The table lists Fermi velocity, density of states near the Fermi level and volume per atom for 7 crystals of space group P3m1, calculated with PBEsol in Quantum ESPRESSO.

| crystal | mean Fermi velocity (×10⁵ m/s) | DOS within 0.2 eV of the Fermi level (states/eV per atom) | volume per atom (Å³) |
|---|---|---|---|
| TaNbN | 6.48 | 0.4 | 13.318 |
| In2CO | 4.30 | 0.2 | 16.258 |
| AlCoCu2 | 3.24 | 0.7 | 11.754 |
| TiTaN2 | 2.80 | 0.7 | 12.304 |
| CoNi2Ru | 2.60 | 1.3 | 11.301 |
| MnFeCoNi | 2.56 | 1.2 | 10.175 |
| TiWSi | 2.19 | 0.6 | 15.594 |

With 16.258 Å³, In2CO tops the table in volume per atom. At the bottom is MnFeCoNi, with 10.175 Å³. Broadly, a crystal with a larger volume per atom has a lower density of states near the Fermi level.

This does not hold for CoNi2Ru and MnFeCoNi. Although CoNi2Ru has the larger volume per atom (11.301 Å³ against 10.175 Å³), its density of states near the Fermi level of 1.3 states/eV per atom is higher than the 1.2 states/eV per atom of MnFeCoNi. Averaged over the 3 crystals that contain cobalt, the volume per atom is 11.077 Å³. For the rest it is 14.368 Å³.